Computed minimum optical phonon frequency and Young's modulus for crystals that contain tungsten

Each row is one of 11 crystals that contain tungsten, with its minimum optical phonon frequency and Young's modulus as calculated with PBEsol in the unnamed plane-wave code.

| crystal | structure | min. optical phonon at Γ (cm⁻¹) | Young's modulus (GPa) |
|---|---|---|---|
| VW2Si6 | C2/m | 166.7 | 410.96 |
| NbW5 | Cmmm | 63.1 | 358.38 |
| TaW2Mo | Heusler | 168.5 | 318.43 |
| TaWSiC | P3m1 | 134.5 | 311.54 |
| Ta2NbAl12W | Pmmm | 105.4 | 252.31 |
| Ta3Ru2W | P4/mmm | 81.4 | 251.95 |
| Li2HfWO6 | P4/m | −238.1 | 226.92 |
| TiIrRuW | P4mm | 89.0 | 219.80 |
| V4W3 | I4/mmm | 54.9 | 133.22 |
| ZrTi2WGe4 | I-4m2 | 35.6 | 103.65 |
| W2MoS9 | Cmmm | −134.3 | 102.12 |

Of all the crystals here, VW2Si6 gives the highest Young's modulus, 410.96 GPa, and W2MoS9 the lowest Young's modulus, 102.12 GPa. There's a trend here: go to a higher minimum optical phonon frequency and the Young's modulus tends to be higher too. Take Ta2NbAl12W and NbW5, though. The minimum optical phonon frequency of Ta2NbAl12W is higher, 105.4 cm⁻¹ to 63.1 cm⁻¹, but its Young's modulus, at 252.31 GPa, is lower than the 358.38 GPa of NbW5. If a phonon frequency in the table has a minus sign, that's the convention for an imaginary frequency. And an imaginary frequency is the sign that the crystal isn't stable in this form.